This page collects calculated values of defect formation energy and maximum shift of a host atom for 12 point defects in crystals that contain gallium. All calculations were carried out in MACE with MACE-MPA-0+D3(BJ).

| crystal | crystal structure | defect | defect formation energy (eV) | max. shift of a host atom (Å) |
|---|---|---|---|---|
| Y2GaInN4 | R-3m | In-on-Ga antisite, cell of 32 atoms | 0.4 | 0.067 |
| Al5GaAs2P4 | P3m1 | Al-on-As antisite (next to 4 Al), cell of 36 atoms | 2.9 | 0.120 |
| Al2Ga3AsP4 | Imm2 | Al-on-P antisite (next to 3 Al and 1 Ga), cell of 30 atoms | 3.0 | 0.141 |
| Ga3InTeSe3 | P3m1 | Se vacancy (site 1 of 3), −2.4% biaxial strain in the (0001) plane, cell of 31 atoms | 3.0 | 0.162 |
| GaIn4As5 | R3m | Ga-on-In antisite (site 3 of 4), cell of 30 atoms | -0.2 | 0.167 |
| AlGaCu2O4 | P2/m | O interstitial, cell of 33 atoms | 0.1 | 0.228 |
| Al2GaInP4 | P-42m | In vacancy, cell of 31 atoms | 3.0 | 0.258 |
| AlGa2Sb3 | P3m1 | Al vacancy, cell of 23 atoms | 1.4 | 0.299 |
| AlGa2As3 | P3m1 | Ga vacancy (site 1 of 2), cell of 23 atoms | 2.8 | 0.328 |
| NbGaSe2S2 | Pm | Ga vacancy, cell of 23 atoms | 2.3 | 0.611 |
| Ga3InB2P6 | P3m1 | P vacancy (site 1 of 6), cell of 35 atoms | 1.7 | 0.687 |
| Ga6AsP5 | P3m1 | P vacancy (site 2 of 5), cell of 35 atoms | 2.7 | 0.864 |

Among the crystals listed, the P vacancy in Ga6AsP5 has the largest maximum shift of a host atom, at 0.864 Å, while the In-on-Ga antisite in Y2GaInN4 has the smallest, at 0.067 Å. In this set of crystals, the defect formation energy shows no clear dependence on the maximum shift of a host atom. The defects are neutral, and their energies refer to atoms exchanged with the pure elements.